# Results for crystals of space group P-6m2: volume per atom, density and elastic constant C12

For 20 crystals of space group P-6m2 I calculated the volume per atom, density and elastic constant C12 with MACE-MPA-0+D3(BJ), using MACE. The results are in the table.

```
crystal,volume per atom (Å³),density (g/cm³),C12 (GPa)
WMoS4,17.87,6.32,67.84
AlInAg2O4,12.97,6.75,83.65
Y4As2Se3,27.04,5.07,52.91
MoTeSe,22.26,7.52,33.78
Mg2PBr,23.71,2.79,55.43
Lu2GaBiO6,13.87,8.68,156.37
ScAlBi2O6,13.71,7.10,121.84
AlGaB2N4,10.87,3.33,360.05
B2PN,11.56,2.39,303.45
WMoSe4,20.48,8.05,32.60
WMoTe4,24.53,8.91,47.71
AlGaIn2Se6,24.36,5.45,78.63
MgSc2SiO6,10.69,3.70,189.01
WMoTe2S2,20.79,7.98,26.82
Lu2YGaO6,13.38,7.50,141.61
LuSc2AlO6,11.93,5.40,167.35
Al2TeSe,27.28,3.97,22.07
Lu2GaInO6,12.85,8.15,134.86
Y2GaInSe6,27.19,5.11,64.97
K2Hg2SbAs,31.06,6.02,39.96
```

There was a general tendency for a larger volume per atom to go with a lower elastic constant C12. This did not hold for Y2GaInSe6 compared with WMoSe4. With a larger volume per atom of 27.19 Å³ against 20.48 Å³, Y2GaInSe6 still had a higher elastic constant C12, 64.97 GPa against 32.60 GPa.

Y4As2Se3 and WMoTe2S2 broke the trend as well: Y4As2Se3 had the larger volume per atom (27.04 Å³ against 20.79 Å³), yet its elastic constant C12 was higher than that of WMoTe2S2 (52.91 GPa against 26.82 GPa). Averaged over the 4 crystals that contain tellurium, the elastic constant C12 was 32.59 GPa. For the others the mean was 128.16 GPa.